### Calculated elastic constant C33 and maximum zone-centre phonon frequency without LO shift across crystals that contain aluminium

We calculated the elastic constant C33 and maximum zone-centre phonon frequency without LO shift of 12 crystals that contain aluminium. The method was PET-OMat-S, and the program was UPET. The results fill the table below.

| crystal | C33 (GPa) | max. phonon at Γ, no LO shift (cm⁻¹) |
|---|---|---|
| Al2SnPbO6 (P4/mmm) | 281 | 809 |
| LaAlBi2O6 (R3) | 112 | 600 |
| Al4GaP5 (I-4) | 125 | 428 |
| Al10CoW (R-3) | 233 | 406 |
| AlGa2SbP2 (I-4m2) | 95 | 400 |
| Al3FeNi3Cu (P4mm) | 235 | 356 |
| Al7Pt (R-3m) | 137 | 347 |
| TaAlCoPt (P4mm) | 315 | 343 |
| AlSb (wurtzite) | 97 | 309 |
| Al2Cu5Rh (R-3m) | 275 | 294 |
| Zr3Ti2Al (R32) | 175 | 288 |
| Al2Cd (CdI2 type) | 73 | 228 |

Al2SnPbO6 has the highest maximum zone-centre phonon frequency without LO shift in the table, at 809 cm⁻¹. Al2Cd has the lowest, at 228 cm⁻¹. Does the maximum zone-centre phonon frequency without LO shift follow the elastic constant C33 here? Not in any clear way.

Keep in mind that a calculated crystal is not always a real one. These results do not show whether each can be made, and some exist only on paper.